**Films with (11-20) faces: calculated work function and surface energy**

The table lists the work function and surface energy of 12 films with (11-20) faces, calculated with PBE in VASP.

| crystal | crystal structure | film | work function (eV) | surface energy (J/m²) |
|---|---|---|---|---|
| ZrMoN2(11-20) | P-6m2 | 3.7 Å | 3.14 | 1.34 |
| Ti(11-20) | hcp | 8.8 Å | 3.21 | 1.88 |
| NbMoN2(11-20) | P-6m2 | 7.4 Å | 4.05 | 1.64 |
| NaCrSeS(11-20) | R3m | 5.5 Å | 4.06 | 0.71 |
| NaSn2As2(11-20) | R-3m | 4.1 Å | 4.22 | 0.46 |
| Ag3Au(11-20) | R-3m | 7.4 Å | 4.32 | 0.88 |
| Ni2Cu(11-20) | CdI2 type | 3.8 Å | 4.41 | 2.00 |
| CoCu(11-20) | WC type | 3.7 Å | 4.47 | 1.91 |
| WN(11-20) | WC type | 14.3 Å | 4.49 | 1.67 |
| Ru(11-20) | hcp | 6.8 Å | 4.49 | 3.38 |
| PtRh(11-20) | R-3m | 6.9 Å | 4.91 | 2.05 |
| VB2(11-20) | P6/mmm | 7.5 Å | 5.19 | 3.12 |

Crystals with a larger work function tend to have a higher surface energy as well. The trend does not hold for Ag3Au(11-20) and Ti(11-20). Although the work function of Ag3Au(11-20) is larger (4.32 eV compared with 3.21 eV), its surface energy is lower, at 0.88 J/m² against 1.88 J/m². The highest surface energy in the set belongs to Ru(11-20), at 3.38 J/m², while NaSn2As2(11-20) has the lowest surface energy, at 0.46 J/m².